Crystals that contain antimony compared by mean nearest-neighbour distance and effective hole mass

The mean nearest-neighbour distance and effective hole mass listed here for 14 crystals that contain antimony are calculated values (PBE, GPAW).

| crystal | mean nearest-neighbour distance (Å) | hole mass (mₑ) |
|---|---|---|
| Cd4B3SbO10 (Cm) | 1.653 | 2.482 |
| Al2GaSbAs2 (Cm) | 2.518 | 0.137 |
| Cs3KAg2BiSb (Pm) | 3.307 | 1.803 |
| Al5Sb2P3 (C2) | 2.452 | 0.330 |
| Al4SbAs2P (Pm) | 2.468 | 0.238 |
| Al4SbAsP2 (Cm) | 2.437 | 0.255 |
| Al2SbP (P-4m2) | 2.493 | 0.233 |
| GaBSbP (P3m1) | 2.170 | 0.219 |
| ZrCoSb (half-Heusler) | 2.637 | 1.248 |
| BiSbP2O10 (P-1) | 1.679 | 2.615 |
| Al4SbAs3 (I-42m) | 2.511 | 0.204 |
| Cs2AgSbBr6 (Fm-3m) | 3.070 | 0.378 |
| CuSbSe2 (Pnma) | 2.478 | 1.080 |
| AlSb (wurtzite) | 2.690 | 0.198 |

No pattern connecting mean nearest-neighbour distance and effective hole mass emerges from this table. Cs3KAg2BiSb has the largest mean nearest-neighbour distance in the table (3.307 Å), and Cd4B3SbO10 has the smallest mean nearest-neighbour distance (1.653 Å).